For 18 films with (110) faces, the table reports work function, density of states near the Fermi level and surface energy. All entries come from PBE calculations run in Quantum ESPRESSO 7.5.

| crystal | crystal structure | film | work function (eV) | DOS within 0.2 eV of the Fermi level (states/eV per atom) | surface energy (J/m²) |
|---|---|---|---|---|---|
| TiAl4(110) | C2/m | 9.0 Å | 4.18 | 0.668 | 1.28 |
| TiAl(110) | P4/mmm | 12.0 Å | 4.08 | 0.954 | 1.65 |
| Ti2CrN3(110) | I4/mmm | 6.3 Å | 3.15 | 0.286 | 1.08 |
| Cu2Pt(110) | Immm | 10.9 Å | 5.14 | 0.428 | 1.35 |
| WSiGe(110) | I4mm | 11.5 Å | 4.34 | 0.628 | 1.95 |
| LiInO(110) | P4/mmm | 4.3 Å | 3.74 | 0.212 | 0.44 |
| In2TeSe(110) | P4/mmm | 15.3 Å | 4.32 | 0.520 | 0.18 |
| TiNbSi4(110) | F222 | 6.3 Å | 4.17 | 0.626 | 2.36 |
| LaAs(110) | rock salt | 10.9 Å | 3.35 | 0.344 | 1.11 |
| Mo(110) | bcc | 11.2 Å | 4.51 | 0.833 | 2.84 |
| NiPtRu2(110) | P4mm | 7.6 Å | 5.09 | 1.360 | 2.48 |
| FeNi(110) | P4/mmm | 7.1 Å | 4.59 | 1.089 | 2.38 |
| NbC(110) | zinc blende | 5.1 Å | 3.91 | 0.560 | 1.93 |
| NiSi(110) | Pmmn | 8.9 Å | 4.76 | 0.266 | 0.92 |
| FeCo(110) | CsCl type | 6.0 Å | 4.81 | 0.740 | 2.30 |
| ZrS(110) | P4/nmm | 10.2 Å | 3.10 | 0.610 | 0.59 |
| CoNi2Cu3(110) | Pmmm | 6.2 Å | 4.88 | 0.960 | 1.68 |
| TiAlNiRu(110) | P4mm | 4.3 Å | 4.51 | 0.762 | 1.87 |

Crystals with a higher surface energy mostly have a higher density of states near the Fermi level as well, though not without exceptions. Consider TiNbSi4(110) and TiAl(110). Although the surface energy of TiNbSi4(110) is higher (2.36 J/m² against 1.65 J/m²), its density of states near the Fermi level is lower: 0.626 states/eV per atom against 0.954 states/eV per atom. Among all entries, Mo(110) shows the highest surface energy (2.84 J/m²) and In2TeSe(110) the lowest (0.18 J/m²).